Crystals of space group C222 compared by volume per atom, bulk modulus and Debye temperature

Calculated with MACE-MPA-0 in MACE, the volume per atom, bulk modulus and Debye temperature of 9 crystals of space group C222 are collected in the table below.

```
crystal,volume per atom (Å³),bulk modulus (GPa),elastic Debye temperature (K)
AuPdBi4Sb4,28.2,56.8,106.2
CoAgSn8,24.4,51.5,163.6
AlGa2In3As4P2,25.6,63.0,273.4
Hf2CoPd3Si4,15.0,181.6,353.5
Hf2TiRuO8,13.2,153.8,388.8
ZrTa2Si6,15.0,208.9,548.5
Al2B4P5N,13.0,119.5,650.3
NbCr2Si6,13.0,208.7,735.3
Al2B4PN5,8.5,216.1,982.5
```

- Volume per atom and Debye temperature tend to move in opposite directions here, with some exceptions.
- Compare AlGa2In3As4P2 with CoAgSn8. The volume per atom of AlGa2In3As4P2 is larger (25.6 Å³ against 24.4 Å³), yet its Debye temperature (273.4 K) is higher than that of CoAgSn8 (163.6 K).
- The largest volume per atom in the table belongs to AuPdBi4Sb4 (28.2 Å³), the smallest to Al2B4PN5 (8.5 Å³).